The table below collects the calculated refractive index at 589 nm with excitons, energy of the first bright exciton and exciton binding energy of 7 crystals of space group Cmcm, obtained with HSE06+BSE in VASP 6.6.1. Before these calculations, the structures were relaxed with another method, r2SCAN. Only the mean atomic mass was not calculated, since it follows directly from the formula.

```
crystal  refractive index at 589 nm, with excitons  first bright exciton (eV)  mean atomic mass (u)  binding energy of the lowest direct exciton (eV)
Hf3N2O3                                        2.3                      4.246                 76.44                                               0.5
MgSiO3                                         1.8                      6.531                 20.08                                               0.5
SrMgO2                                         1.9                      4.554                 35.98                                               0.6
ScVO4                                          2.2                      3.773                 26.65                                               1.0
VInO4                                          2.1                      3.705                 38.29                                               1.1
VGaO4                                          2.1                      3.702                 30.78                                               1.1
VAlO4                                          2.1                      3.414                 23.65                                               1.3
```

Among the 4 crystals that contain vanadium, the mean exciton binding energy is 1.1 eV, compared with 0.5 eV for the remaining ones. Crystals with a larger exciton binding energy mostly have a lower energy of the first bright exciton. For SrMgO2, the exciton binding energy of 0.6 eV exceeds the 0.5 eV of Hf3N2O3, yet its energy of the first bright exciton is higher, 4.554 eV against 4.246 eV, contrary to the trend.